Crystals that contain ruthenium with their calculated density, formation energy and mean nearest-neighbour distance

Listed are 14 crystals that contain ruthenium and their density, formation energy and mean nearest-neighbour distance. The calculations used PET-MAD-S 1.6 and were carried out in UPET 0.3.1. The mean atomic mass is not a calculated result. It follows from the chemical formula.

\begin{tabular}{lrrrr}
\hline
crystal & density (g/cm³) & formation energy (eV/atom) & mean atomic mass (u) & mean nearest-neighbour distance (Å) \\
\hline
Ru2W (I4/mmm) & 14.8 & 0.13 & 128.66 & 2.6903 \\
TaRu11 (R32) & 12.9 & -0.07 & 107.73 & 2.6416 \\
Ru9Mo (P-6m2) & 12.2 & 0.02 & 100.56 & 2.6516 \\
Ru2Mo (I4/mmm) & 11.6 & 0.12 & 99.36 & 2.6785 \\
CuRu (WC type) & 10.7 & 0.29 & 82.31 & 2.6109 \\
PdRuSiGe (P2\_1) & 9.2 & -0.45 & 77.05 & 2.4714 \\
Ru2MoCN2 (P3m1) & 9.0 & 0.31 & 56.35 & 2.0216 \\
TiNbAl2Ru4 (R-3m) & 8.7 & -0.84 & 74.88 & 2.6254 \\
Ru2SiC (P2\_1) & 8.4 & 0.08 & 60.56 & 2.0918 \\
ZrRuSi (P-62m) & 7.7 & -1.01 & 73.46 & 2.5757 \\
Zr2RuB (P6\_3/mmc) & 7.4 & -0.30 & 73.58 & 2.5011 \\
Al2Ru (I4/mmm) & 6.2 & -0.75 & 51.68 & 2.5835 \\
Al6Cu2Ru (Cmcm) & 4.4 & -0.25 & 43.34 & 2.5075 \\
Al6Cu2Ru (P-3m1) & 4.4 & -0.27 & 43.34 & 2.5008 \\
\hline
\end{tabular}

There is a broad trend in the table. A higher mean atomic mass tends to go with a larger mean nearest-neighbour distance, though not in every case. Compare PdRuSiGe with Al2Ru. With 77.05 u against 51.68 u, PdRuSiGe has the higher mean atomic mass. Its mean nearest-neighbour distance, however, is smaller, at 2.4714 Å against 2.5835 Å. Ru2SiC and Al6Cu2Ru (Cmcm) form a further exception. For Ru2SiC the mean atomic mass is 60.56 u and for Al6Cu2Ru (Cmcm) it is 43.34 u, so Ru2SiC has the higher mean atomic mass. Even so, the mean nearest-neighbour distance of Ru2SiC, 2.0918 Å, is smaller than that of Al6Cu2Ru (Cmcm), 2.5075 Å. Ru2W has the largest mean nearest-neighbour distance in the table, 2.6903 Å. The smallest mean nearest-neighbour distance belongs to Ru2MoCN2, at 2.0216 Å.